Density of states near the Fermi level and work function for films with (001) faces

This table holds density of states near the Fermi level and work function of 13 films with (001) faces, all worked out by calculation in VASP 6.6.1 with RPBE. The structures had been relaxed beforehand with PBE.

| crystal | crystal structure | film | DOS within 0.2 eV of the Fermi level (states/eV per atom) | work function (eV) |
|---|---|---|---|---|
| W(001) | bcc | 4.8 Å | 1.940 | 4.1 |
| Ag3Ir2(001) | – | 10 Å, Ir at the surface | 1.038 | 5.4 |
| TiSiGe(001) | C2/c | 6.5 Å | 0.978 | 3.8 |
| CoCu2(001) | I4/mmm | 11.2 Å | 0.899 | 4.4 |
| TiSi2(001) | Fddd | 10.7 Å | 0.584 | 3.6 |
| VW2Si6(001) | Fmmm | 13.6 Å | 0.556 | 4.2 |
| LaNiBN(001) | P4/nmm | 22.4 Å | 0.523 | 2.0 |
| PdSe2(001) | Pa-3 | 12.5 Å | 0.452 | 4.8 |
| VO2(001) | rutile | 7.1 Å | 0.439 | 4.7 |
| Au(001) | – | 10 Å, Au at the surface | 0.311 | 4.9 |
| Ag(001) | – | 10 Å, Ag at the surface | 0.260 | 4.0 |
| ScSb(001) | rock salt | 11.8 Å | 0.154 | 4.2 |
| MgCuAs(001) | P4/nmm | 19.0 Å | 0.075 | 3.2 |

Ag3Ir2(001) has the largest work function in the table, at 5.4 eV, and LaNiBN(001) the smallest, at 2.0 eV. The density of states near the Fermi level and the work function show no obvious connection here.